Tabulated refractive index, Poisson's ratio, Debye temperature and birefringence for crystals that contain gallium

The refractive index, Poisson's ratio, Debye temperature and birefringence of 6 crystals that contain gallium were calculated with PBE by means of the unnamed code. The values are reported in the table below.

```
crystal	structure	long-wavelength refractive index	Poisson's ratio	elastic Debye temperature (K)	birefringence, extraordinary less ordinary index
Y2Sc3GaN6	R3	2.627	0.33	459	0.148
ScAl3Ga2N6	P3m1	2.338	0.28	673	0.008
KGaF4	I-4m2	1.396	0.32	205	0.007
GaN	zinc blende	2.480	0.25	606	0.000
CsGaF4	I-4m2	1.409	0.34	130	-0.004
ScAlGa2N4	P-42m	2.456	0.30	585	-0.025
```

- The Debye temperature ranges from 130 K for CsGaF4 to 673 K for ScAl3Ga2N6.
- The Poisson's ratio tends to be lower where the Debye temperature is higher.
- The tendency does not hold for Y2Sc3GaN6 and KGaF4. Here Y2Sc3GaN6 has the higher Debye temperature (459 K, against 205 K for KGaF4), but its Poisson's ratio, 0.33, is higher than the 0.32 found for KGaF4.
- Of the crystals listed, 3 contain scandium. Their mean Debye temperature is 572 K, against 314 K for the others.